## Computed minimum direct gap, formation energy and effective electron mass of selected crystals that contain germanium

The table below gives the minimum direct gap, formation energy and effective electron mass of 10 crystals that contain germanium, all calculated with PBE in CP2K. Such calculations leave open whether each of these crystals can be made, and some of them exist only on paper.

| crystal | minimum direct gap (eV) | formation energy (eV/atom) | electron mass (mₑ) |
|---|---|---|---|
| Si7Ge3 (R3m) | 0.8 | 0.024 | 0.28 |
| Si2Ge3PbN8 (Pm) | 1.4 | -0.070 | 0.33 |
| Ge2SnTe2Se (P3m1) | 0.5 | -0.213 | 0.30 |
| Ge2Se3S (C2) | 1.8 | -0.262 | 0.83 |
| TiNiGe (half-Heusler) | 1.4 | -0.677 | 0.94 |
| ZnGeO3 (R3c) | 1.1 | -1.433 | 0.19 |
| Na2ZnGeO4 (C2/m) | 1.8 | -1.571 | 0.31 |
| HfGe2SnO8 (Cm) | 2.3 | -1.924 | 0.33 |
| ZrTiGe2O6 (Pmm2) | 2.2 | -2.213 | 0.45 |
| Sc4GeO8 (C2/m) | 3.4 | -3.007 | 0.72 |

The minimum direct gap and the formation energy broadly move in opposite directions: where the former is larger, the latter is usually lower. Compared with ZnGeO3, Ge2Se3S has the larger minimum direct gap (1.8 eV against 1.1 eV) and yet the higher formation energy (-0.262 eV/atom against -1.433 eV/atom). A mean minimum direct gap of 2.2 eV is found for the 5 crystals that contain oxygen, and one of 1.2 eV for the remainder. The minimum direct gap ranges from 0.5 eV for Ge2SnTe2Se to 3.4 eV for Sc4GeO8.